Point defects in crystals that contain nitrogen compared by gap between filled and empty levels and maximum atomic spin moment

Below are 19 point defects in crystals that contain nitrogen with their gap between filled and empty levels and maximum atomic spin moment, each calculated with PBEsol using VASP.

| crystal | crystal structure | defect | gap between filled and empty levels (eV) | max. spin moment of an atom (μB) |
|---|---|---|---|---|
| AlGa5N6 | R3 | 10% Fe | 0.8 | 3.727 |
| Sn3N4 | Fd-3m | Sn vacancy (4-fold site), cell of 27 atoms | 0.0 | 0.519 |
| Al2Ga3InN6 | Cm | Al vacancy (site 2 of 2), cell of 35 atoms | 0.0 | 0.449 |
| Ca2BrN | R-3m | Ca vacancy, cell of 27 atoms | 0.2 | 0.357 |
| AlGaB4N6 | Pm | B vacancy (site 3 of 4), cell of 23 atoms | 0.0 | 0.340 |
| MgGa2GeN4 | I-4 | Mg vacancy, cell of 31 atoms | 0.2 | 0.332 |
| GaAl3N4 | Pmn2_1 | Al vacancy (site 2 of 3), cell of 31 atoms | 0.6 | 0.318 |
| SrMg2N2 | P4mm | 25% Cu | 0.0 | 0.306 |
| B6PN5 | P31m | N interstitial, cell of 37 atoms | 0.1 | 0.305 |
| BN | – | 25% Si, sheet | 0.8 | 0.244 |
| ZnSiN2 | R3m | Ge-doped, −1.2% biaxial strain in the (0001) plane, cell of 28 atoms | 0.0 | 0.243 |
| SiGeN2O | P2_1 | N vacancy (next to 1 Ge and 2 Si), cell of 29 atoms | 0.4 | 0.211 |
| ScAlN2 | P3m1 | Si-doped, cell of 36 atoms | 0.3 | 0.201 |
| ScAl5N6 | Cm | Si-doped, cell of 36 atoms | 0.0 | 0.197 |
| Zn3MoN4 | Pmn2_1 | C-doped, cell of 32 atoms | 0.0 | 0.191 |
| Na3Ca2LiI2N2 | Fmmm | Sb-doped, cell of 30 atoms | 0.1 | 0.166 |
| MgGeN2 | Pna2_1 | N vacancy (site 2 of 2), cell of 31 atoms | 0.1 | 0.159 |
| MgSiN2 | I-42d | 25% Al | 0.0 | 0.146 |
| SiGe5N8 | I-4 | In-doped, cell of 28 atoms | 0.0 | 0.116 |

AlGa5N6 with 10% Fe has the largest maximum atomic spin moment in the table (3.727 μB), and In-doped SiGe5N8 has the smallest (0.116 μB). No clear trend links maximum atomic spin moment and gap between filled and empty levels across these crystals. For BN with 25% Si and Ge-doped ZnSiN2, the maximum atomic spin moment is close (0.244 μB, 0.243 μB), while the gap between filled and empty levels is not (0.8 eV, 0.0 eV).